**Computed mean nearest-neighbour distance and band gap for crystals that contain lead**

Calculations with r2SCAN, run in VASP 6.6.1, supply the mean nearest-neighbour distance and band gap of the 10 crystals that contain lead in the table. We derive the mean atomic mass from the formula rather than from the calculations.

| crystal | structure | mean nearest-neighbour distance (Å) | mean atomic mass (u) | band gap (eV) |
|---|---|---|---|---|
| Ba3Ge7Pb2 | C2/m | 2.9323 | 111.23 | 0.00 |
| GePb2C | Cm | 2.4256 | 124.76 | 0.00 |
| GePb3C2 | Cm | 2.3828 | 119.71 | 0.00 |
| SnPb | I-4m2 | 3.1547 | 162.95 | 0.00 |
| Mg2Pb | antifluorite | 2.9547 | 85.27 | 0.25 |
| HfPbS3 | cubic perovskite | 2.6741 | 96.37 | 1.01 |
| Pb2SbPO6 | Fm-3m | 2.0031 | 66.31 | 2.18 |
| ZrTiPb2O6 | Pmm2 | 2.0393 | 64.95 | 2.71 |
| HfSnPb2O6 | P4mm | 2.1429 | 80.76 | 2.92 |
| CaMg4PbS6O24 | P-3 | 1.5843 | 25.58 | 5.61 |

At the top of the range in mean nearest-neighbour distance stands SnPb with 3.1547 Å. At the bottom stands CaMg4PbS6O24 with 1.5843 Å. On the whole, the mean nearest-neighbour distance grows with the mean atomic mass: where the mean atomic mass is higher, the mean nearest-neighbour distance is mostly larger too.

Compare GePb2C with Mg2Pb: the mean atomic mass of GePb2C, 124.76 u, exceeds that of Mg2Pb, 85.27 u, yet the mean nearest-neighbour distance of GePb2C, 2.4256 Å, is smaller than the 2.9547 Å of Mg2Pb. We also find the reverse behaviour for GePb3C2 and HfPbS3: the mean atomic mass of GePb3C2 (119.71 u) is higher than that of HfPbS3 (96.37 u), but the mean nearest-neighbour distance of GePb3C2 (2.3828 Å) is smaller than that of HfPbS3 (2.6741 Å).